Using GPAW 26.7.0 and WC, I worked out the density, Fermi velocity and density of states near the Fermi level of 15 crystals that contain titanium. The results are gathered in the table.

\begin{tabular}{lrrrr}
\hline
crystal & structure & density (g/cm³) & mean Fermi velocity (×10⁵ m/s) & DOS within 0.2 eV of the Fermi level (states/eV per atom) \\
\hline
TiTaWMo & Cmm2 & 13.129 & 3.92 & 1.07 \\
TiAlPt2 & P4mm & 12.411 & 3.05 & 0.53 \\
HfTiN2 & P4/mmm & 10.001 & 7.57 & 0.40 \\
Ti2InW & P4/mmm & 9.621 & 3.38 & 0.66 \\
TiMo & CsCl type & 7.782 & 4.18 & 1.72 \\
TiMo & Cmmm & 7.720 & 4.55 & 1.17 \\
TiIn & P4/mmm & 7.348 & 3.60 & 0.82 \\
Zr2TiIn & P4/mmm & 6.953 & 2.90 & 0.97 \\
TiCu & CsCl type & 6.547 & 2.91 & 0.86 \\
Zr2TiZn & P4/mmm & 6.511 & 2.63 & 1.13 \\
TiGa & P4/nmm & 6.064 & 2.71 & 0.92 \\
Zr2TiAl & P4/mmm & 5.528 & 3.34 & 1.05 \\
TiMoSi & half-Heusler & 5.510 & 2.24 & 0.86 \\
TiAl & P4/nmm & 3.848 & 2.65 & 0.93 \\
TiAl2 & I4/mmm & 3.540 & 4.46 & 0.51 \\
\hline
\end{tabular}

I looked for a link between the density of states near the Fermi level and the Fermi velocity in these crystals and did not find a clear one.